Point defects in crystals that contain molybdenum: density of states near the Fermi level and substitution energy

For 12 point defects in crystals that contain molybdenum, we calculated the density of states near the Fermi level and substitution energy with PBE, using GPAW 26.7.0. The results are collected in the table that follows.

| crystal | crystal structure | defect | DOS within 0.4 eV of the Fermi level (states/eV per atom) | substitution energy (eV) |
|---|---|---|---|---|
| ScTaMo4 | F-43m | Hf-doped, cell of 24 atoms | 0.58 | -0.38 |
| MoGe2 | I4/mmm | W-doped, cell of 27 atoms | 0.27 | 0.64 |
| MoN | P6_3/mmc | S-doped, cell of 32 atoms | 0.47 | 1.82 |
| FePt2MoSn2 | R3m | Pb-doped, cell of 24 atoms | 0.91 | 3.39 |
| Al5Mo | R-3c | Cr-doped, cell of 48 atoms | 0.27 | 0.88 |
| HfV2MoO8 | Cmmm | Ti-doped, cell of 24 atoms | 0.41 | -2.12 |
| MoP | WC type | As-doped, cell of 36 atoms | 0.41 | 1.02 |
| ZrHfMo4 | F-43m | W-doped, cell of 24 atoms | 0.68 | 1.68 |
| Mo | bcc | Hf-doped, cell of 32 atoms | 0.64 | -0.43 |
| VMo3N4 | P-3m1 | Ti-doped, cell of 32 atoms | 0.44 | -1.03 |
| Al2CoMo | P4/mmm | Fe-doped, cell of 32 atoms | 0.63 | -0.30 |
| WMo3N4 | P-3m1 | B-doped, cell of 32 atoms | 0.39 | -0.07 |

The substitution energy does not appear to follow the density of states near the Fermi level in any clear way for this set of crystals. The highest substitution energy belongs to Pb-doped FePt2MoSn2 (3.39 eV), while Ti-doped HfV2MoO8 has the lowest (-2.12 eV).